Crystals of three elements: elastic constant C11 and band gap

Listed here are 13 crystals of three elements with their elastic constant C11 and band gap, calculated with AM05 in Quantum ESPRESSO 7.5.

```
crystal         structure  C11 (GPa)  band gap (eV)
CsGeBr3  cubic perovskite         51           0.48
CsGeCl3  cubic perovskite         58           0.77
MgCdTe2             P-4m2         58           1.46
ZrCoAs       half-Heusler        304           1.25
Li2AlPd             F-43m         95           0.00
LuYO3                P3m1        265           4.39
CsGeI3   cubic perovskite         42           0.40
Li2AlPt             F-43m        117           0.00
CaLiP               P-62m         95           1.29
VFeP         half-Heusler        384           0.26
VFeBi        half-Heusler        269           0.33
MgCdSe2             P-4m2         74           1.46
TiCO4               F-43m        169           3.52
```

We find no clear link between the band gap and the elastic constant C11 here. The elastic constant C11 decreases steadily down the group (CsGeCl3 58 GPa, CsGeBr3 51 GPa, CsGeI3 42 GPa).

Band gaps calculated with AM05 are usually smaller than measured ones.